# Density of states near the Fermi level and defect formation energy across tellurium vacancies in crystals that contain tellurium

This table holds density of states near the Fermi level and defect formation energy for 11 tellurium vacancies in crystals that contain tellurium, all calculated in Quantum ESPRESSO 7.5 at the rev-vdW-DF2 level.

\begin{tabular}{lrrrr}
\hline
crystal & crystal structure & defect & DOS within 0.4 eV of the Fermi level (states/eV per atom) & defect formation energy (eV) \\
\hline
TiMoTe2Se2 & P-6m2 & Te vacancy, cell of 23 atoms & 0.445 & 1.4 \\
GaGe2SbTe5 & P3m1 & Te vacancy (next to 6 Ge), cell of 35 atoms & 0.339 & 1.3 \\
TiWMo2Te8 & Pmm2 & Te vacancy (next to 1 Mo and 2 Ti), cell of 23 atoms & 0.265 & 1.7 \\
ZrPbTe3 & R3m & Te vacancy (site 3 of 3), cell of 34 atoms & 0.331 & 0.9 \\
NbWTe4 & P-6m2 & Te vacancy (next to 3 Nb), cell of 23 atoms & 0.278 & 2.1 \\
CdSnTeSe & R3m & Te vacancy, cell of 27 atoms & 0.254 & 1.3 \\
NbMoTe4 & P-6m2 & Te vacancy (next to 3 Nb), cell of 23 atoms & 0.288 & 2.1 \\
Sc2GaAuTe5 & P3m1 & Te vacancy (site 3 of 5), cell of 35 atoms & 0.347 & 1.6 \\
AlBiSb2Te5 & P3m1 & Te vacancy (site 3 of 5), cell of 35 atoms & 0.420 & 1.3 \\
PtTeSe & P3m1 & Te vacancy, cell of 26 atoms & 0.432 & 2.2 \\
Hf2TeSeS2 & Pm & Te vacancy, cell of 23 atoms & 0.370 & 2.4 \\
\hline
\end{tabular}

At the top of the defect formation energy range is the Te vacancy in Hf2TeSeS2 with 2.4 eV. At the bottom is the Te vacancy in ZrPbTe3 with 0.9 eV. In this set, defect formation energy does not follow density of states near the Fermi level in any clear way. The defect energies are for neutral defects, with atoms exchanged with the pure elements.